The following table presents calculated values of the transverse speed of sound and shear modulus for 13 crystals that contain tin. The calculations were performed in the unnamed code with PBEsol.

| crystal | structure | transverse speed of sound (km/s) | shear modulus (GPa) |
|---|---|---|---|
| V6SiSn | Pm-3 | 3.1 | 65 |
| GeSnPb2Se4 | P4/mmm | 2.1 | 33 |
| HfGeSn2O8 | Pm | 2.6 | 44 |
| GeSn4Te5 | I4 | 2.0 | 27 |
| HfSiGeSnO8 | Cmm2 | 4.1 | 120 |
| Ru4Si3Sn | R3 | 3.3 | 96 |
| InAuSn2 | P4/mmm | 0.9 | 7 |
| Ge3Sn2C | P3m1 | 2.5 | 38 |
| SiGeSn2O8 | C2 | 1.8 | 13 |
| PtSn2 | fluorite | 1.6 | 27 |
| NaGaSnS4 | I-4 | 1.8 | 10 |
| NiAu2Sn | P4/mmm | 1.3 | 24 |
| Ni2SnBi | P-3m1 | 2.2 | 49 |

Crystals with a higher shear modulus tend to have a higher transverse speed of sound as well, although the relation is not strict. The tendency does not hold for NiAu2Sn and NaGaSnS4. The shear modulus is 24 GPa for NiAu2Sn and 10 GPa for NaGaSnS4, but the transverse speed of sound of NiAu2Sn, 1.3 km/s, is lower than the 1.8 km/s of NaGaSnS4. Among these crystals, the shear modulus is highest for HfSiGeSnO8 (120 GPa) and lowest for InAuSn2 (7 GPa).